This table covers 7 crystals of space group Pmm2 that contain silver. For each crystal it gives lattice parameter b, formation energy, lattice parameter c and density of states near the Fermi level, as calculated with LDA in GPAW.

| crystal | b (Å) | formation energy (eV/atom) | c (Å) | DOS within 0.2 eV of the Fermi level (states/eV per atom) |
|---|---|---|---|---|
| Cu3Ag3Pb2 | 5.7657 | 0.159 | 5.32 | 0.27 |
| Al2Cu3Ag3 | 5.4230 | −0.095 | 4.68 | 0.32 |
| Cu3Ag3Sn2 | 5.7470 | 0.032 | 4.90 | 0.25 |
| Cu3Ag3Sb2 | 5.6536 | 0.118 | 5.42 | 0.27 |
| AgIrWMo | 4.4286 | 0.142 | 4.87 | 0.68 |
| TaAgIrMo | 4.4673 | 0.004 | 4.90 | 0.73 |
| In2Cu3Ag3 | 5.6307 | 0.005 | 4.84 | 0.31 |

Where the lattice parameter b is larger, the density of states near the Fermi level is usually lower. The tendency fails for Cu3Ag3Pb2 and Cu3Ag3Sn2. The lattice parameter b is 5.7657 Å for Cu3Ag3Pb2 and 5.7470 Å for Cu3Ag3Sn2. The density of states near the Fermi level is 0.27 states/eV per atom for Cu3Ag3Pb2 and 0.25 states/eV per atom for Cu3Ag3Sn2, so that of Cu3Ag3Pb2 is higher. The lattice parameter b ranges from 4.4286 Å for AgIrWMo to 5.7657 Å for Cu3Ag3Pb2.